Listed below are 8 crystals that contain ruthenium together with their net spin moments per atom, as calculated with revPBE in VASP 6.6.1. All structures were first relaxed with PBEsol and then used as they were. Unlike the other columns, the mean atomic mass is not calculated but read off from the formula.

| crystal | mean atomic mass (u) | net moment per atom (μB) |
|---|---|---|
| ScAl2RuO6 (R3) | 29.60 | 0.100 |
| CaRuO3 (I4/mcm) | 37.83 | 0.084 |
| SrRuO3 (I4/mcm) | 47.34 | 0.365 |
| NbRu2N3 (I4/mmm) | 56.18 | 0.131 |
| RuPbO3 (I4/mcm) | 71.25 | 0.270 |
| CoRu (P3m1) | 80.00 | 0.566 |
| GaRu6Sn (P-6m2) | 99.36 | 0.254 |
| CoIrRu (P3m1) | 117.41 | 0.000 |

In this table, the net spin moment per atom and the mean atomic mass show no clear relation to each other. Of the crystals in the table, CoRu has the largest net spin moment per atom, at 0.566 μB, and CoIrRu the smallest, at 0.000 μB.